### Surface energy and band gap in films that contain carbon, calculated values

WC calculations in SIESTA supply the surface energy and band gap for the 7 films that contain carbon of this table.

| crystal | crystal structure | film | surface energy (J/m²) | band gap (eV) |
|---|---|---|---|---|
| Si7C(11-20) | P3m1 | 5.4 Å | 1.00 | 0.00 |
| PbCO3(010) | Pnma | 5.2 Å | 0.51 | 3.71 |
| Si3C(11-20) | R3m | 9.9 Å | 1.02 | 0.00 |
| CO2(001) | P4_12_12 | 7.1 Å | -0.15 | 5.12 |
| CdCN2(110) | I-42d | 13.8 Å | 0.28 | 2.46 |
| Si2GeC(11-20) | P3m1 | 3.4 Å | 0.58 | 0.00 |
| ZnSnTeC(11-20) | R3m | 5.7 Å | 0.46 | 0.00 |

As a rule, the surface energy is lower where the band gap is larger, with some exceptions. PbCO3(010) runs against this: its band gap is larger than that of CdCN2(110) (3.71 eV against 2.46 eV), yet its surface energy is higher (0.51 J/m² against 0.28 J/m²).